**Results for crystals with the Heusler structure: Drude plasma energy and mean nearest-neighbour distance**

This memo collects calculated Drude plasma energy and mean nearest-neighbour distance for 10 crystals with the Heusler structure. The calculations were run with r2SCAN in the unnamed plane-wave code.

| crystal | Drude plasma energy (eV) | mean nearest-neighbour distance (Å) |
|---|---|---|
| ZrNbMo2 | 8.063 | 2.833 |
| Ta2WMo | 7.938 | 2.790 |
| TiTaMo2 | 7.836 | 2.760 |
| Al2PtIr | 6.532 | 2.627 |
| Al2CoCu | 6.293 | 2.501 |
| ZrAlCu2 | 5.477 | 2.686 |
| Ta2IrW | 5.353 | 2.771 |
| ScInCu2 | 4.973 | 2.755 |
| Al2RhIr | 4.736 | 2.586 |
| VAlNi2 | 3.546 | 2.489 |

- The mean nearest-neighbour distance ranges from 2.489 Å for VAlNi2 to 2.833 Å for ZrNbMo2.
- In most cases, a larger mean nearest-neighbour distance goes together with a higher Drude plasma energy.
- One exception: Ta2IrW has a larger mean nearest-neighbour distance than Al2PtIr (2.771 Å against 2.627 Å), while the Drude plasma energy of Ta2IrW is lower (5.353 eV against 6.532 eV).
- Two crystals with nearly equal mean nearest-neighbour distance are Al2CoCu (2.501 Å) and VAlNi2 (2.489 Å). Their Drude plasma energy still differs clearly: 6.293 eV for Al2CoCu, 3.546 eV for VAlNi2.